# Computed bulk modulus, density and Debye temperature for a set of crystals that contain ruthenium

This section turns to 9 crystals that contain ruthenium, whose bulk modulus, density and Debye temperature were computed with PBEsol as implemented in the unnamed code and are listed in the table that follows.

```
crystal             bulk modulus (GPa)  density (g/cm³)  elastic Debye temperature (K)
Rh3Ru (Cu3Au type)              308.82           12.643                            538
TaNbRuW (F-43m)                 263.43           14.647                            380
GaRu3Ge2 (P6/mmm)               184.53            8.759                            317
RhRu (P4/mmm)                   322.00           12.629                            554
TaAl2Ru3 (P4/mmm)               236.76           10.616                            470
ThRu3Si2 (P6/mmm)               211.16           10.174                            405
Ga2Ru (P4/mmm)                  146.27            8.039                            392
RuW (P4/mmm)                    329.59           16.265                            408
Al4NiRu3 (Im-3m)                208.37            7.595                            545
```

Looking across the table, the bulk modulus is mostly higher where the density is higher, even if this does not hold for every pair of crystals. The comparison between TaNbRuW and RhRu does not fit this picture. The density of TaNbRuW is 14.647 g/cm³, higher than the 12.629 g/cm³ of RhRu, but the bulk modulus of TaNbRuW is lower, at 263.43 GPa compared with 322.00 GPa. Of all the crystals listed, RuW shows the highest density (16.265 g/cm³), while the lowest density belongs to Al4NiRu3 (7.595 g/cm³).